I calculated the distance to the site's neighbours, substitution energy and change in volume per atom of 17 point defects in crystals that contain sulfur with r2SCAN in the unnamed code. The results are in the table.

| crystal | crystal structure | defect | mean distance to neighbours (Å) | substitution energy (eV) | change in volume (%) |
|---|---|---|---|---|---|
| Co2NiS4 | I4_1/amd | Mg-doped, cell of 28 atoms | 2.447 | -0.1 | 3.354 |
| PtS | P4_2/m | Sb-doped, cell of 32 atoms | 2.649 | 1.4 | 3.258 |
| CoNi2S4 | spinel | Al-doped, cell of 28 atoms | 2.244 | -0.9 | 3.106 |
| Ga2Ag2TeS3 | C2 | Pb-doped, cell of 32 atoms | 2.759 | 1.7 | 2.976 |
| Cu2AgPS4 | Pmn2_1 | Sb-doped, cell of 32 atoms | 2.552 | 2.1 | 2.806 |
| Mo6SnS8 | R-3 | Br-doped, cell of 30 atoms | 2.579 | 0.2 | 1.270 |
| BeS | zinc blende | Ge-doped, cell of 54 atoms | 2.271 | 6.0 | 0.968 |
| PdS | P4_2/m | Cl-doped, cell of 32 atoms | 2.443 | 0.4 | 0.815 |
| OsS2 | Pa-3 | Cl-doped, cell of 48 atoms | 2.449 | 1.3 | 0.446 |
| Sc2S3 | Fddd | Br-doped, cell of 40 atoms | 2.806 | 0.4 | 0.217 |
| Cd5HgS6 | P3m1 | P-doped, cell of 36 atoms | 2.514 | 2.7 | 0.091 |
| Cu2GeS3 | Imm2 | O-doped, cell of 30 atoms | 2.516 | -0.8 | -0.300 |
| ZnHg3Se2S2 | Pmm2 | As-doped, cell of 32 atoms | 2.504 | 1.5 | -0.370 |
| Mg2Zn3S5 | R3m | Li-doped, cell of 40 atoms | 2.377 | 2.2 | -0.721 |
| Pb3SeS2 | I4/mmm | P-doped, cell of 30 atoms | 2.921 | 2.0 | -0.750 |
| Zn7CdS8 | P3m1 | Li-doped, cell of 64 atoms | 2.360 | -0.1 | -1.027 |
| MgZn5Te3S3 | Pm | Cu-doped, cell of 24 atoms | 2.478 | 1.1 | -1.321 |

Across these crystals, the distance to the site's neighbours says little about the substitution energy.

Each defect is neutral, and its energy is taken relative to the pure elements with which atoms are exchanged.